Table of maximum shift of a host atom, defect formation energy, density of states near the Fermi level and outward shift of the neighbours for point defects in crystals that contain antimony

The table lists maximum shift of a host atom, defect formation energy, density of states near the Fermi level and outward shift of the neighbours for 10 point defects in crystals that contain antimony. All values were calculated at the PBE level with VASP 6.6.1.

| crystal | crystal structure | defect | max. shift of a host atom (Å) | defect formation energy (eV) | DOS within 0.4 eV of the Fermi level (states/eV per atom) | mean outward shift of neighbours (Å) |
|---|---|---|---|---|---|---|
| LiPd2Sb | Heusler | Li-on-Pd antisite, cell of 32 atoms | 0.033 | -0.121 | 0.43 | 0.03 |
| In2Ag4SnSb | Pmm2 | Ag-on-Sn antisite, cell of 32 atoms | 0.905 | -0.111 | 0.37 | -0.19 |
| GeSb2Te4 | R-3m | Sb-on-Te antisite (next to 3 Ge and 3 Te), cell of 28 atoms | 0.176 | 0.329 | 0.47 | -0.07 |
| GaInSbP | P3m1 | P vacancy, cell of 35 atoms | 2.425 | 0.479 | 0.20 | -0.52 |
| Ni2SbAs | P-6m2 | As vacancy, cell of 31 atoms | 0.238 | 1.476 | 0.58 | 0.20 |
| SrCu2Sb2 | P4/nmm | Cu-on-Sb antisite (5-fold site), cell of 30 atoms | 0.186 | 1.592 | 0.25 | -0.16 |
| MgPtSb | half-Heusler | Pt vacancy, cell of 23 atoms | 0.070 | 1.922 | 0.41 | -0.03 |
| AlGa2Sb2P | P3m1 | Sb vacancy (next to 4 Ga), cell of 23 atoms | 0.412 | 2.251 | 0.16 | -0.21 |
| CaGa2Sb2 | R-3m | Ca vacancy, cell of 34 atoms | 0.089 | 2.262 | 0.17 | -0.05 |
| Hf2CuSb3 | P-4m2 | Sb vacancy (5-fold site), cell of 23 atoms | 0.160 | 2.638 | 0.60 | 0.08 |

The Sb vacancy in Hf2CuSb3 has the highest defect formation energy here (2.638 eV). The Li-on-Pd antisite in LiPd2Sb has the lowest (-0.121 eV). The table shows no clear link between outward shift of the neighbours and defect formation energy. The defects are neutral. Their energies are for atoms exchanged with the pure elements.